Using SevenNet, the bulk modulus and Young's modulus were calculated at the SevenNet-0 level for 10 crystals of four elements, and the values are summarised in the following table.

| crystal | bulk modulus (GPa) | Young's modulus (GPa) |
|---|---|---|
| Na2PNO6 (Pm) | 15 | 16.5 |
| Na3Y3Se2S4 (P-1) | 42 | 57.3 |
| Be7HgTe2S6 (P3m1) | 64 | 71.7 |
| MnAlFeSb (P2_1) | 101 | 99.2 |
| KLaTi2O6 (Pmm2) | 112 | 170.6 |
| LaY5Nb2O14 (C2/m) | 131 | 176.9 |
| YAlGaN3 (P2_1) | 148 | 160.0 |
| Hf3CoPd2Ge3 (Amm2) | 151 | 103.0 |
| ZrHf2CN2 (C2) | 239 | 294.3 |
| Hf2TaWC4 (C2/m) | 290 | 291.5 |

Broadly speaking, the bulk modulus follows the Young's modulus: where one is higher, the other is usually higher. KLaTi2O6 and Hf3CoPd2Ge3 depart from this pattern: with 170.6 GPa against 103.0 GPa, KLaTi2O6 has the higher Young's modulus, yet its bulk modulus of 112 GPa is lower than the 151 GPa found for Hf3CoPd2Ge3. Values of the bulk modulus range from 15 GPa for Na2PNO6 to 290 GPa for Hf2TaWC4.